None of the values below were measured. The electron affinity, band gap and ionisation energy of these 10 films that contain oxygen were calculated with optB86b-vdW in VASP. Before these calculations, the crystal structures had been relaxed with PBE.

```
crystal	crystal structure	film	electron affinity (eV)	band gap (eV)	ionisation energy (eV)
SrCuO2(001)	Cmcm	4.0 Å	4.0	0.37	4.42
SnO2(001)	rutile	9.7 Å	6.2	0.45	6.69
Ta2O5(010)	Pmmn	19.7 Å	4.8	1.01	5.78
In2Ge2O7(110)	C2/m	10.6 Å	6.1	1.46	7.57
Y2O3(0001)	R-3c	10.1 Å	1.7	2.00	3.71
TiO2(100)	rutile	11.6 Å	5.8	2.03	7.80
ZnBeO2(11-20)	P3m1	7.4 Å	3.8	2.43	6.21
NbAlO4(010)	Cmmm	6.6 Å	4.4	2.89	7.25
GeO2(0001)	P3_221	9.6 Å	5.2	3.26	8.43
SiO2(100)	P4_12_12	5.1 Å	3.1	5.55	8.70
```

- SiO2(100) tops the list for band gap with 5.55 eV, while SrCuO2(001) comes last with 0.37 eV.
- By and large, the larger the band gap, the higher the ionisation energy.
- Y2O3(0001) and SnO2(001) go against this tendency. Y2O3(0001) has the larger band gap (2.00 eV against 0.45 eV), yet its ionisation energy is lower than that of SnO2(001): 3.71 eV compared with 6.69 eV.
- The comparison of ZnBeO2(11-20) with In2Ge2O7(110) runs against the trend as well. Although ZnBeO2(11-20) has the larger band gap (2.43 eV versus 1.46 eV), the ionisation energy of ZnBeO2(11-20), at 6.21 eV, is lower than the 7.57 eV found for In2Ge2O7(110).
- In band gap, Y2O3(0001) and TiO2(100) hardly differ (2.00 eV and 2.03 eV), yet the ionisation energy of Y2O3(0001) is 3.71 eV while that of TiO2(100) is 7.80 eV.